# Films that contain germanium: surface energy, mean nearest-neighbour distance and work function

Listed here are 10 films that contain germanium together with their surface energy, mean nearest-neighbour distance and work function. The values come from r2SCAN calculations run in VASP.

```
crystal          crystal structure    film  surface energy (J/m²)  mean nearest-neighbour distance (Å)  work function (eV)
CoNiSiGe(110)                 Pmm2   6.7 Å                  1.095                                2.316                4.75
CoGe(001)                    P2_13   4.6 Å                  1.357                                2.323                4.58
Pd6Si2Ge(10-10)              P-62m   5.7 Å                  1.552                                2.391                4.73
PtGe(100)                     Pnma  11.5 Å                  1.430                                2.476                4.93
WMoSi3Ge(010)                 Amm2   4.6 Å                  2.101                                2.523                4.40
W2MoSi4Ge2(010)               C2/m   6.9 Å                  2.183                                2.537                4.29
HfTiSi3Ge(100)                  C2   6.5 Å                  1.756                                2.539                4.17
ZnRu2Ge(110)                P4/mmm   8.4 Å                  1.770                                2.545                4.70
TiPdGe(10-10)                P-62m  18.9 Å                  1.700                                2.551                4.41
LaRhGe3(100)                  I4mm   6.6 Å                  1.032                                2.583                3.97
```

On the whole, the work function and the mean nearest-neighbour distance move in opposite directions: a larger work function mostly goes with a smaller mean nearest-neighbour distance. Compare ZnRu2Ge(110) with WMoSi3Ge(010): the work function is 4.70 eV for ZnRu2Ge(110) and 4.40 eV for WMoSi3Ge(010), so ZnRu2Ge(110) has the larger work function. Its mean nearest-neighbour distance, however, is larger, 2.545 Å against 2.523 Å.